Listed below are 6 crystals of three elements. For each, the minimum direct gap, mean nearest-neighbour distance and effective electron mass were calculated with GFN1-xTB, using tblite 0.8.0.

```
crystal,structure,minimum direct gap (eV),mean nearest-neighbour distance (Å),electron mass (mₑ)
Ag2HgI4,P-42m,3.2,2.8256,0.34
W2Se3S,P3m1,1.7,2.4863,0.61
TiSi3C4,Amm2,1.1,1.9257,2.41
Si4SnC7,P-6,0.7,1.7145,0.25
B2PN,Pmm2,1.4,1.5679,0.55
Si2CN4,Aea2,4.1,1.5101,1.60
```

The mean nearest-neighbour distance varies without a clear pattern when the crystals are compared by effective electron mass. Ag2HgI4 has the largest mean nearest-neighbour distance, with 2.8256 Å. Si2CN4 has the smallest, with 1.5101 Å.